Maximum zone-centre phonon frequency without LO shift and density for a set of crystals of four elements

The table lists the maximum zone-centre phonon frequency without LO shift and density of 11 crystals of four elements, as calculated with MACE-MPA-0+D3(BJ) in MACE 0.3.16. The column of mean atomic mass is taken from the formulae and does not depend on the calculations.

| crystal | max. phonon at Γ, no LO shift (cm⁻¹) | density (g/cm³) | mean atomic mass (u) |
|---|---|---|---|
| PrBiTe2Cl2 (P4mm) | 252.17 | 6.737 | 113 |
| AlInSbAs (Pmm2) | 316.10 | 4.946 | 85 |
| Cs2Zn3SeN2 (P6/mmm) | 724.33 | 4.164 | 71 |
| ScAgSeO (I4_1md) | 536.67 | 5.970 | 62 |
| LuYIn2O6 (I-42m) | 833.68 | 7.393 | 59 |
| AgAuI2O8 (R3m) | 757.47 | 2.910 | 57 |
| Lu2AlGaO6 (P-6m2) | 784.23 | 7.802 | 54 |
| Hf2SiGeO8 (R3m) | 984.88 | 3.336 | 49 |
| KLaTi2O6 (I-42m) | 809.86 | 5.180 | 37 |
| YTiAl2O6 (Imm2) | 781.10 | 4.912 | 29 |
| LiH3CS3 (Pna2_1) | 2924.17 | 1.431 | 15 |

A higher mean atomic mass is in general accompanied by a lower maximum zone-centre phonon frequency without LO shift. One departure is seen for LuYIn2O6, whose mean atomic mass of 59 u is higher than the 29 u of YTiAl2O6, while its maximum zone-centre phonon frequency without LO shift of 833.68 cm⁻¹ is higher than the 781.10 cm⁻¹ of YTiAl2O6. With 2924.17 cm⁻¹, the maximum zone-centre phonon frequency without LO shift of LiH3CS3 is the highest in the table. That of PrBiTe2Cl2, 252.17 cm⁻¹, is the lowest.